# Computed elastic constant C33, formation energy and elastic constant C44 of crystals that contain aluminium

The table lists elastic constant C33, formation energy and elastic constant C44 for 20 crystals that contain aluminium, all calculated with PET-OMat-S in UPET.

| crystal | C33 (GPa) | formation energy (eV/atom) | C44 (GPa) |
|---|---|---|---|
| Mn4Al3 (I4/mmm) | 185.90 | -0.24 | 163.73 |
| Ta3Al3C5 (P6_3/mmc) | 327.28 | -0.33 | 151.19 |
| HfAlC2 (P4/mmm) | 350.68 | -0.12 | 106.23 |
| Al3NiPtRh (P4mm) | 202.25 | -0.88 | 97.28 |
| AlCuPt2 (I4/mmm) | 243.33 | -0.71 | 85.54 |
| Al4InBN6 (P3m1) | 404.32 | -0.92 | 64.33 |
| TiAl2Ni3 (P-3m1) | 283.59 | -0.60 | 53.87 |
| AlGa2SbP2 (I-4m2) | 95.29 | -0.34 | 47.22 |
| MnAl2RePb2 (P-4m2) | 119.97 | 0.21 | 45.83 |
| Al4CuIr (P4/mmm) | 239.86 | -0.35 | 44.84 |
| AlGa4As2P3 (R3m) | 145.44 | -0.42 | 38.90 |
| V3Al3N8 (P-6) | 290.02 | -0.91 | 38.18 |
| Al7Sb2As2P3 (R3m) | 134.16 | -0.39 | 31.87 |
| AlIn2AsP2 (P3m1) | 121.08 | -0.30 | 28.36 |
| Zr10Al7 (P-31m) | 105.79 | -0.37 | 23.88 |
| Al4InSb5 (R3m) | 91.33 | -0.13 | 22.26 |
| Al3In2Sb4P (R3m) | 92.53 | -0.14 | 20.70 |
| MnAlSbS (R3m) | 81.82 | -0.31 | 16.38 |
| AlSbPN (P3m1) | 97.29 | -0.01 | 15.84 |
| Al4Pb (R-3m) | 71.06 | 0.20 | 1.34 |

On the whole, elastic constant C44 and elastic constant C33 rise together. Where the elastic constant C44 is higher, the elastic constant C33 is mostly higher too. Compared with Al4InBN6, Mn4Al3 has a higher elastic constant C44, 163.73 GPa against 64.33 GPa, and nevertheless a lower elastic constant C33, 185.90 GPa against 404.32 GPa. A pair worth recording: AlGa4As2P3 and V3Al3N8, nearly matched in elastic constant C44 (38.90 GPa, 38.18 GPa) but clearly apart in elastic constant C33 (145.44 GPa, 290.02 GPa).